# Calculated density and formation energy for crystals of space group C2

The table lists the density and formation energy of 8 crystals of space group C2, calculated with SevenNet-0 in SevenNet. The mean atomic mass was not a result of the calculations. It followed directly from the formula.

```
crystal       density (g/cm³)  formation energy (eV/atom)  mean atomic mass (u)
TiTaSi2Ge2               7.72                       -0.44                 71.71
CuPt                    15.34                       -0.15                129.31
HfSi2SnO8                3.12                       -2.60                 40.11
HfTi2O6                  3.31                       -3.13                 41.14
Zr6Hf4VAlN12             8.96                       -1.57                 62.80
Si3PbO8                  3.59                       -2.24                 34.95
TiVSi2Ge2                5.75                       -0.41                 50.04
TiNbSi2Ge2               6.12                       -0.49                 57.03
```

As a tendency, the formation energy was higher for crystals with a higher density. Zr6Hf4VAlN12 and TiVSi2Ge2 did not follow this tendency. Zr6Hf4VAlN12 had the higher density of the two (8.96 g/cm³ against 5.75 g/cm³), but its formation energy of -1.57 eV/atom was lower than the -0.41 eV/atom of TiVSi2Ge2. For TiVSi2Ge2 -0.41 eV/atom, TiNbSi2Ge2 -0.49 eV/atom, TiTaSi2Ge2 -0.44 eV/atom, in which one element moved down its group, the formation energy did not follow a single direction.